For each of 10 crystals of two elements, the table lists the shortest interatomic distance, c/a ratio and density. These are computed values, obtained with PBE as implemented in the unnamed code.

| crystal | shortest distance (Å) | c/a | density (g/cm³) |
|---|---|---|---|
| NbAs (I4_1md) | 2.631 | 3.382 | 7.86 |
| FePt (P4/mmm) | 2.696 | 1.379 | 14.85 |
| MgB2 (P6/mmm) | 1.776 | 1.147 | 2.64 |
| CuAu (P4/mmm) | 2.727 | 1.254 | 14.41 |
| TiAl (P4/mmm) | 2.824 | 1.441 | 3.83 |
| TlPt (P6/mmm) | 2.749 | 0.594 | 13.31 |
| TaAs (I4_1md) | 2.622 | 3.388 | 12.08 |
| SbAs (NiAs type) | 2.939 | 1.847 | 6.50 |
| AlN (wurtzite) | 1.902 | 1.603 | 3.20 |
| Fe2O3 (corundum) | 1.895 | 2.789 | 6.06 |

Sorting the crystals by shortest interatomic distance does not bring the c/a ratio into any recognisable order. With a shortest interatomic distance of 1.902 Å for AlN and 1.895 Å for Fe2O3, the two are almost equal in shortest interatomic distance. Their c/a ratio, however, differs clearly: 1.603 against 2.789.

The mean c/a ratio is 2.872 for the 3 crystals that contain arsenic and 1.458 for all others. The largest c/a ratio in the table belongs to TaAs, at 3.388. The smallest belongs to TlPt, at 0.594.